# Distance to the site's neighbours and change in volume per atom of bismuth-doped crystals that contain selenium

The table gives calculated distance to the site's neighbours and change in volume per atom for 20 bismuth-doped crystals that contain selenium. The calculations were done in VASP at the rev-vdW-DF2 level.

| crystal | crystal structure | defect | mean distance to neighbours (Å) | change in volume (%) |
|---|---|---|---|---|
| Ga2TeSe | P6_3mc | Bi-doped, +0.8% biaxial strain in the (0001) plane, cell of 32 atoms | 2.7156 | -0.3 |
| Se | P3_121 | Bi-doped, cell of 27 atoms | 2.7566 | 0.6 |
| W4Se5S3 | P3m1 | Bi-doped, cell of 36 atoms | 2.8990 | 1.4 |
| Ga3InSe4 | P3m1 | Bi-doped, cell of 32 atoms | 2.7204 | 1.2 |
| W2Te3Se | P3m1 | Bi-doped, cell of 24 atoms | 2.8746 | 0.1 |
| ZrHfSe4 | P-3m1 | Bi-doped, cell of 36 atoms | 3.0358 | 0.5 |
| Mo4Te6SeS | Pm | Bi-doped, cell of 24 atoms | 3.0560 | 5.7 |
| W4TeSe4S3 | P3m1 | Bi-doped, cell of 36 atoms | 2.8982 | 1.4 |
| Mo2Te3Se | P3m1 | Bi-doped, −2.25% biaxial strain in the (0001) plane, cell of 24 atoms | 3.1083 | 6.1 |
| NbWTeSe3 | P3m1 | Bi-doped, cell of 24 atoms | 2.8280 | 4.5 |
| WMoTeSe3 | P3m1 | Bi-doped, cell of 36 atoms | 2.8498 | 3.3 |
| GeSb2Se4 | R3m | Bi-doped, cell of 28 atoms | 2.8588 | 0.9 |
| Mo2TeSe2S | P3m1 | Bi-doped, cell of 24 atoms | 2.9054 | 0.3 |
| InSe | P-6m2 | Bi-doped, cell of 32 atoms | 2.8906 | 1.3 |
| Ge2Sn2Te3Se | Pm | Bi-doped, cell of 32 atoms | 3.2672 | -0.7 |
| SnSe2 | CdI2 type | Bi-doped, cell of 27 atoms | 3.0741 | -0.5 |
| W4Te2Se3S3 | P3m1 | Bi-doped, cell of 36 atoms | 2.9090 | 0.1 |
| Sn4SeS3 | Imm2 | Bi-doped, cell of 24 atoms | 2.8374 | 0.1 |
| ZrHfSe2S2 | P-3m1 | Bi-doped, cell of 24 atoms | 2.7327 | 1.3 |
| WMo3Te6Se2 | Pmm2 | Bi-doped, cell of 24 atoms | 3.0789 | 5.5 |

The largest change in volume per atom we found belongs to Bi-doped Mo2Te3Se, at 6.1 %. The smallest belongs to Bi-doped Ge2Sn2Te3Se, at -0.7 %. Comparing the distance to the site's neighbours with the change in volume per atom does not show a clear pattern for these crystals. On average, the change in volume per atom is 4.2 % for the 5 crystals that contain molybdenum and 0.8 % for the rest. Bi-doped WMoTeSe3 and Bi-doped Sn4SeS3 have nearly the same distance to the site's neighbours (2.8498 Å and 2.8374 Å), but their changes in volume per atom are clearly different (3.3 % and 0.1 %).